**Computed formation energy and volume per atom for a set of crystals of space group Pmmm**

Calculated values of the formation energy and volume per atom are presented for 11 crystals of space group Pmmm. The calculations were carried out with VASP at the PBEsol level.

```
crystal       formation energy (eV/atom)  volume per atom (Å³)
NbCr5C6                           0.0136                 8.773
TiNb2VO8                         -2.7146                10.939
Zr5HfN6                          -1.9724                11.730
Ni7PdPtRu3                        0.1663                11.928
Fe3Ni5Pt4                        -0.1574                12.347
FeCoNi2Pt4                       -0.1397                12.991
Zr2SiGeSe8                       -0.5958                24.232
Ba2AuSbS4                        -0.9497                27.787
CdHg2SnTe4                       -0.1732                27.936
SnPb3Te2Se2                      -0.3930                30.548
Cs2Pb2Br3Cl3                     -1.4685                38.027
```

Values of the volume per atom range from 8.773 Å³ for NbCr5C6 to 38.027 Å³ for Cs2Pb2Br3Cl3. Comparison of the formation energy with the volume per atom reveals no consistent trend across these crystals. A mean volume per atom of 12.422 Å³ is obtained for the 3 crystals that contain platinum, as opposed to 22.497 Å³ for the rest of the set.